## Values of volume per atom, bulk modulus, Young's modulus and density in crystals of four elements

What follows is a table of volume per atom, bulk modulus, Young's modulus and density for 12 crystals of four elements, computed with MACE-MPA-0 in MACE.

```json
[
  {"crystal": "SrCaCd4Sb4", "structure": "C2/m", "volume per atom (Å³)": 30.6, "bulk modulus (GPa)": 39, "Young's modulus (GPa)": 36, "density (g/cm³)": 5.782},
  {"crystal": "Ba10Al10InPb", "structure": "Pmm2", "volume per atom (Å³)": 32.9, "bulk modulus (GPa)": 29, "Young's modulus (GPa)": 44, "density (g/cm³)": 4.514},
  {"crystal": "GaTlAsP", "structure": "I-4m2", "volume per atom (Å³)": 25.7, "bulk modulus (GPa)": 58, "Young's modulus (GPa)": 53, "density (g/cm³)": 6.149},
  {"crystal": "ScNbGe2O6", "structure": "Amm2", "volume per atom (Å³)": 14.3, "bulk modulus (GPa)": 77, "Young's modulus (GPa)": 65, "density (g/cm³)": 4.400},
  {"crystal": "AlGaInP3", "structure": "P3m1", "volume per atom (Å³)": 22.7, "bulk modulus (GPa)": 81, "Young's modulus (GPa)": 99, "density (g/cm³)": 3.712},
  {"crystal": "CoCuAs2P2", "structure": "P-1", "volume per atom (Å³)": 15.9, "bulk modulus (GPa)": 102, "Young's modulus (GPa)": 117, "density (g/cm³)": 5.833},
  {"crystal": "Al2CuAgO4", "structure": "P-6m2", "volume per atom (Å³)": 10.9, "bulk modulus (GPa)": 164, "Young's modulus (GPa)": 189, "density (g/cm³)": 5.499},
  {"crystal": "Hf4Ni4SiGe3", "structure": "P-43m", "volume per atom (Å³)": 16.6, "bulk modulus (GPa)": 153, "Young's modulus (GPa)": 194, "density (g/cm³)": 9.988},
  {"crystal": "MgHf4Al6Au", "structure": "C2/m", "volume per atom (Å³)": 17.9, "bulk modulus (GPa)": 134, "Young's modulus (GPa)": 205, "density (g/cm³)": 8.497},
  {"crystal": "WGe2PbO8", "structure": "Cmm2", "volume per atom (Å³)": 11.7, "bulk modulus (GPa)": 145, "Young's modulus (GPa)": 208, "density (g/cm³)": 7.861},
  {"crystal": "TiTa2NbN4", "structure": "P2/m", "volume per atom (Å³)": 10.6, "bulk modulus (GPa)": 298, "Young's modulus (GPa)": 233, "density (g/cm³)": 10.984},
  {"crystal": "Mn2FeCo3Ni6", "structure": "Pmm2", "volume per atom (Å³)": 11.3, "bulk modulus (GPa)": 183, "Young's modulus (GPa)": 247, "density (g/cm³)": 8.472}
]
```

- Mn2FeCo3Ni6 has the highest Young's modulus in the table, at 247 GPa. The lowest Young's modulus belongs to SrCaCd4Sb4, at 36 GPa.
- The Young's modulus and the bulk modulus mostly move together in this table, with a higher Young's modulus usually meaning a higher bulk modulus.
- The tendency does not hold for MgHf4Al6Au and Al2CuAgO4. Although MgHf4Al6Au has a higher Young's modulus (205 GPa against 189 GPa), its bulk modulus (134 GPa) is lower than that of Al2CuAgO4 (164 GPa).